# Change in volume per atom, density of states near the Fermi level and distance to the site's neighbours of point defects in crystals that contain niobium

This table shows the change in volume per atom, density of states near the Fermi level and distance to the site's neighbours of 14 point defects in crystals that contain niobium. None of the values is measured: all were calculated in VASP 6.6.1 with PBEsol.

| crystal | crystal structure | defect | change in volume (%) | DOS within 0.4 eV of the Fermi level (states/eV per atom) | mean distance to neighbours (Å) |
|---|---|---|---|---|---|
| Ta2NbN3 | P-6 | Zr-doped, cell of 36 atoms | 0.47 | 0.097 | 2.10 |
| TaNbN2 | P-6m2 | 11.1% V | -1.00 | 0.207 | 2.16 |
| Ti3NbC4 | Pmmm | 12.5% B | 1.28 | 0.225 | 2.21 |
| Ta3Nb2C5 | R-3m | 25% Hf | 0.97 | 0.307 | 2.27 |
| Ta2NbC3 | P-3m1 | Pb-doped, cell of 24 atoms | 3.39 | 0.314 | 2.34 |
| NbB2 | P6/mmm | 12.5% C, +1.2% biaxial strain in the (0001) plane | 0.55 | 0.367 | 1.75 |
| Nb2AsC | P6_3/mmc | O-doped, cell of 32 atoms | 0.07 | 0.401 | 2.25 |
| NbAl10W | P312 | Hg-doped, cell of 48 atoms | 1.10 | 0.411 | 2.87 |
| NbW2Mo | Pmmm | 25% Ta | -0.01 | 0.449 | 2.75 |
| NbAl | Cmmm | 8.33% Zn | -0.40 | 0.541 | 2.86 |
| NbMo2 | CdI2 type | 11.1% Sn, +2.4% biaxial strain in the (0001) plane | 0.56 | 0.635 | 2.83 |
| NbCo3 | Cu3Au type | Ta-doped, cell of 32 atoms | 0.06 | 1.053 | 2.54 |
| NbCoSb | half-Heusler | Sn-doped, cell of 24 atoms | -0.04 | 1.246 | 2.59 |
| ZrNb2 | cubic Laves | 12.5% Hf | -0.20 | 1.552 | 3.24 |

Among the crystals in the table, ZrNb2 with 12.5% Hf has the highest density of states near the Fermi level (1.552 states/eV per atom), and Zr-doped Ta2NbN3 has the lowest density of states near the Fermi level (0.097 states/eV per atom). If we compare the density of states near the Fermi level with the distance to the site's neighbours, we see a general tendency for a higher density of states near the Fermi level to come with a larger distance to the site's neighbours. The tendency is not without exceptions. Compare Ta-doped NbCo3 with Hg-doped NbAl10W: the density of states near the Fermi level of Ta-doped NbCo3, 1.053 states/eV per atom, is higher than the 0.411 states/eV per atom of Hg-doped NbAl10W, and yet the distance to the site's neighbours of Ta-doped NbCo3, 2.54 Å, is smaller than that of Hg-doped NbAl10W, 2.87 Å.